## Calculated minimum direct gap and maximum zone-centre phonon frequency without LO shift of crystals of two elements

The table below lists the minimum direct gap and maximum zone-centre phonon frequency without LO shift of 19 crystals of two elements, all calculated with HSE06 in VASP.

| crystal | minimum direct gap (eV) | max. phonon at Γ, no LO shift (cm⁻¹) |
|---|---|---|
| PbS (rock salt) | 0.9 | 43.3 |
| CdSe (zinc blende) | 1.5 | 163.2 |
| ZnTe (wurtzite) | 2.2 | 176.9 |
| YN (rock salt) | 1.6 | 213.8 |
| InP (zinc blende) | 1.4 | 299.5 |
| Cu2Se (Pn-3m) | 2.9 | 314.9 |
| AlSb (zinc blende) | 2.3 | 320.3 |
| SiGe (zinc blende) | 2.6 | 421.8 |
| SiGe (P-6m2) | 1.5 | 475.3 |
| SiGe (P-3m1) | 1.5 | 487.3 |
| SrS2 (Immm) | 2.8 | 500.9 |
| CaS2 (Immm) | 2.9 | 502.2 |
| WO3 (ReO3 type) | 2.8 | 584.9 |
| GaN (wurtzite) | 3.2 | 704.9 |
| BAs (zinc blende) | 4.1 | 720.5 |
| BP (wurtzite) | 3.6 | 839.5 |
| BP (zinc blende) | 4.4 | 843.1 |
| BN (zinc blende) | 10.7 | 1082.4 |
| SiO2 (I-42d) | 7.6 | 1164.3 |

There is a general tendency in the table for the minimum direct gap to increase as the maximum zone-centre phonon frequency without LO shift increases. You can see an exception in SiGe (P-3m1) and Cu2Se: SiGe (P-3m1) has the higher maximum zone-centre phonon frequency without LO shift of the two, 487.3 cm⁻¹ compared with 314.9 cm⁻¹, and still its minimum direct gap (1.5 eV) is smaller than that of Cu2Se (2.9 eV). Likewise, the minimum direct gap of SiGe (P-6m2), 1.5 eV, is smaller than that of ZnTe, 2.2 eV, even though the maximum zone-centre phonon frequency without LO shift of SiGe (P-6m2) is higher (475.3 cm⁻¹ versus 176.9 cm⁻¹). The series BN 10.7 eV, BP (zinc blende) 4.4 eV, BAs 4.1 eV shows what happens when one element moves down its group: the minimum direct gap falls with every step.